This entry recorded the mean nearest-neighbour distance and surface energy of 9 films with (100) faces that contain germanium. All values were calculated at the PET-OMat-S level with UPET 0.3.1.

```
crystal         crystal structure    film  mean nearest-neighbour distance (Å)  surface energy (J/m²)
Si2GeC(100)                Pmn2_1  10.0 Å                                2.010                    0.5
CoNiSiGe(100)                P2_1  13.7 Å                                2.309                    1.1
CoIrSiGe(100)                P2_1   4.6 Å                                2.330                    1.3
NiPdSiGe(100)              Pmn2_1  10.0 Å                                2.355                    1.2
NiPdGe2(100)               Pmn2_1   5.2 Å                                2.393                    1.0
TiVSi2Ge2(100)                 C2   6.2 Å                                2.518                    1.6
LaCu2Ge2(100)              I4/mmm   4.2 Å                                2.556                    1.2
TiTaSiGe(100)              Pmn2_1   3.5 Å                                2.556                    1.6
NbGeSb(100)                P4/nmm   7.4 Å                                2.739                    1.4
```

The crystals with the higher surface energy generally also had the larger mean nearest-neighbour distance. The tendency did not hold for CoIrSiGe(100) and NiPdGe2(100). With a higher surface energy (1.3 J/m² against 1.0 J/m²), CoIrSiGe(100) nevertheless had the smaller mean nearest-neighbour distance of the two (2.330 Å against 2.393 Å).